**Maximum shift of a host atom, density of states near the Fermi level, defect formation energy and outward shift of the neighbours of point defects in crystals that contain sulfur**

For 9 point defects in crystals that contain sulfur I calculated the maximum shift of a host atom, density of states near the Fermi level, defect formation energy and outward shift of the neighbours with r2SCAN+rVV10, using the unnamed code. The results are in the table below.

| crystal | crystal structure | defect | max. shift of a host atom (Å) | DOS within 0.4 eV of the Fermi level (states/eV per atom) | defect formation energy (eV) | mean outward shift of neighbours (Å) |
|---|---|---|---|---|---|---|
| TaWSe2S2 | P3m1 | W-on-Se antisite (next to 3 W), cell of 24 atoms | 0.194 | 0.46 | 5.6 | −0.179 |
| MoSnSe2S2 | P3m1 | S-on-Mo antisite (site 1 of 2), cell of 36 atoms | 0.342 | 0.26 | 4.6 | 0.196 |
| TaWMo2S8 | Pmm2 | Mo-on-S antisite (next to 2 Mo and 1 W), cell of 24 atoms | 0.305 | 0.23 | 4.3 | −0.195 |
| Co5NiS8 | F-43m | Ni-on-S antisite (next to 3 Co and 1 Ni), cell of 28 atoms | 0.255 | 0.72 | 3.7 | 0.111 |
| NbMoS4 | P-6m2 | S vacancy (next to 3 Nb), cell of 23 atoms | 0.328 | 0.23 | 2.7 | 0.143 |
| ReMo3TeS7 | P3m1 | Re-on-Mo antisite (site 1 of 3), cell of 36 atoms | 0.023 | 0.36 | 1.9 | −0.023 |
| TaS2 | R3m | S vacancy (site 1 of 4), cell of 23 atoms | 0.325 | 0.47 | 1.7 | 0.291 |
| Ni3S4 | Fd-3m | Ni-on-S antisite, cell of 28 atoms | 0.314 | 0.50 | 1.4 | 0.113 |
| Sn2TeSeS2 | P3m1 | Se-on-S antisite (site 1 of 4), cell of 36 atoms | 0.045 | 0.19 | 0.2 | 0.042 |

Of all entries, the S vacancy in TaS2 has the largest outward shift of the neighbours, at 0.291 Å, and the Mo-on-S antisite in TaWMo2S8 has the smallest, at −0.195 Å. Sorting by outward shift of the neighbours puts the crystals roughly, but not exactly, in order of rising maximum shift of a host atom. One case against the trend: for the Se-on-S antisite in Sn2TeSeS2 the outward shift of the neighbours is 0.042 Å and the maximum shift of a host atom is 0.045 Å, for the Mo-on-S antisite in TaWMo2S8 the outward shift of the neighbours is −0.195 Å and the maximum shift of a host atom is 0.305 Å. The larger outward shift of the neighbours here comes with the smaller maximum shift of a host atom. The defects are neutral, and their energies are for atoms exchanged with the pure elements.